Films that contain niobium compared by mean nearest-neighbour distance, density of states near the Fermi level and surface energy

Here are 14 films that contain niobium. Their mean nearest-neighbour distance, density of states near the Fermi level and surface energy were calculated with PBE in the unnamed plane-wave code.

| crystal | crystal structure | film | mean nearest-neighbour distance (Å) | DOS within 0.2 eV of the Fermi level (states/eV per atom) | surface energy (J/m²) |
|---|---|---|---|---|---|
| Nb2CN(010) | C2/m | 4.7 Å | 2.1414 | 0.6 | 2.652 |
| TaNb5N6(10-10) | P-62m | 4.4 Å | 2.1173 | 0.9 | 2.867 |
| TiNb3N4(100) | Imm2 | 5.9 Å | 2.0798 | 0.6 | 2.628 |
| Ti3NbAl2C2(11-20) | P3m1 | 7.7 Å | 2.2380 | 0.7 | 2.486 |
| TiNbSiGe(010) | Cm | 3.6 Å | 2.5562 | 0.9 | 1.633 |
| ScNbB2(100) | Pmn2_1 | 4.7 Å | 2.0520 | 0.5 | 2.460 |
| NbN(11-20) | NiAs type | 9.0 Å | 2.1210 | 0.4 | 2.511 |
| TaNbAsP(100) | Imm2 | 6.7 Å | 2.4937 | 0.7 | 2.337 |
| NbReSi(10-10) | P-62m | 17.9 Å | 2.5277 | 0.6 | 2.554 |
| HfNbAl6(010) | C2/m | 5.8 Å | 2.7160 | 0.7 | 1.878 |
| NbSn2(010) | Fddd | 5.0 Å | 2.7723 | 0.7 | 0.992 |
| Ta2NbGe6(001) | C222 | 20.4 Å | 2.6399 | 0.6 | 1.715 |
| NbAl5(10-10) | P6_322 | 13.0 Å | 2.7540 | 0.5 | 1.663 |
| Ti5Nb(010) | Cm | 4.3 Å | 2.6716 | 1.8 | 1.893 |

The largest mean nearest-neighbour distance belongs to NbSn2(010) (2.7723 Å) and the smallest to ScNbB2(100) (2.0520 Å). The mean nearest-neighbour distance and the surface energy tend to move in opposite directions: larger mean nearest-neighbour distance, lower surface energy. Nb2CN(010) and ScNbB2(100) go against this: Nb2CN(010) has the larger mean nearest-neighbour distance (2.1414 Å vs 2.0520 Å), yet its surface energy is higher (2.652 J/m² vs 2.460 J/m²). With almost equal mean nearest-neighbour distance (2.5562 Å and 2.5277 Å), TiNbSiGe(010) and NbReSi(10-10) still differ clearly in surface energy (1.633 J/m² and 2.554 J/m²).